Calculations with revPBE in SIESTA 5.4.2 gave the degree of spin polarisation near the Fermi level, net spin moment per atom and density of states near the Fermi level of 9 crystals of space group P4/mmm. These values are collected in the table. All structures had first been relaxed with PBEsol.

```
crystal    degree of spin polarisation (%)  net moment per atom (μB)  DOS within 0.2 eV of the Fermi level (states/eV per atom)
VCo4Ni5                                 71                      0.83                                                       1.33
Ba2MnFeO6                               65                      0.69                                                       0.28
Al5CoW2                                 59                      0.21                                                       0.40
NiPt                                    58                      0.55                                                       1.39
VCr5Co4                                 57                      1.11                                                       0.87
Ba2TaFeO6                               52                      0.42                                                       0.23
Mn2ZnAl                                 49                      1.30                                                       0.67
TaVCN                                   32                      0.18                                                       0.66
VCo4Ru5                                 30                      0.73                                                       1.30
```

No clear trend links the degree of spin polarisation near the Fermi level to the net spin moment per atom in these crystals. VCo4Ni5 has the highest degree of spin polarisation near the Fermi level in the table, at 71 %. VCo4Ru5 has the lowest, at 30 %.